## Calculated elastic constant C44 and shear modulus of crystals that contain tin

Each of the 10 crystals that contain tin in this table comes with its elastic constant C44 and shear modulus, as calculated with vdW-DF-cx in SIESTA 5.4.2.

| crystal | structure | C44 (GPa) | shear modulus (GPa) |
|---|---|---|---|
| Sn3N4 | Fd-3m | 121.12 | 89.65 |
| KLaSn2O6 | P4/mmm | 69.08 | 84.39 |
| SnO2 | fluorite | 15.42 | 58.40 |
| GeSn | zinc blende | 37.85 | 30.25 |
| CdSn2Se2S | P3m1 | 36.18 | 26.80 |
| SnS2 | R-3m | 12.31 | 23.84 |
| GeSnO2 | P4mm | 25.01 | 22.57 |
| SnSeS | P3m1 | 12.37 | 21.56 |
| SnSe2 | CdI2 type | 10.10 | 17.92 |
| SnSe2 | R-3m | 7.80 | 16.59 |

There is a clear tendency here for a higher shear modulus to come with a higher elastic constant C44. Compare SnO2 with CdSn2Se2S. SnO2 has a higher shear modulus, 58.40 GPa against 26.80 GPa, and still its elastic constant C44, at 15.42 GPa, is lower than that of CdSn2Se2S, at 36.18 GPa. Among the 4 crystals that contain selenium, the mean shear modulus is 20.72 GPa. The remaining crystals average 51.52 GPa.